**Results for crystals of space group C2/m that contain nickel: densities of states near the Fermi level**

This entry records the densities of states near the Fermi level of 16 crystals of space group C2/m that contain nickel. The values came from PBE calculations run in SIESTA. Geometry: relaxed with PBEsol prior to the calculations recorded here. Mean atomic masses were taken from the formulas, not from the calculations.

| crystal | mean atomic mass (u) | DOS within 0.2 eV of the Fermi level (states/eV per atom) |
|---|---|---|
| Li2AlNiO4 | 20.4 | 0.247 |
| Al4Ni3 | 40.6 | 0.500 |
| Fe4Ni | 56.4 | 0.889 |
| Fe5Ni2 | 56.7 | 0.911 |
| Fe3Ni2 | 57.0 | 1.007 |
| NiCu5 | 62.7 | 0.433 |
| TiNi4Mo | 63.1 | 0.677 |
| CaZrNi4Ge4 | 65.7 | 0.702 |
| Ni5Pd | 66.6 | 1.624 |
| Ni6Pt | 78.2 | 1.588 |
| Ni3Ag2Sn2 | 89.9 | 0.615 |
| Co5NiIr2 | 92.2 | 1.211 |
| Ni3Sn4 | 93.0 | 0.408 |
| HfNi4W | 99.5 | 0.482 |
| Co3NiIr2 | 103.3 | 1.285 |
| In2Ni3Bi2 | 117.7 | 0.496 |

Across these crystals, the mean atomic mass showed no clear dependence on the density of states near the Fermi level. At the top of the range for density of states near the Fermi level stood Ni5Pd with 1.624 states/eV per atom, and at the bottom stood Li2AlNiO4 with 0.247 states/eV per atom. The density of states near the Fermi level of Al4Ni3 (0.500 states/eV per atom) was close to that of In2Ni3Bi2 (0.496 states/eV per atom). Their mean atomic mass still differed clearly, at 40.6 u against 117.7 u.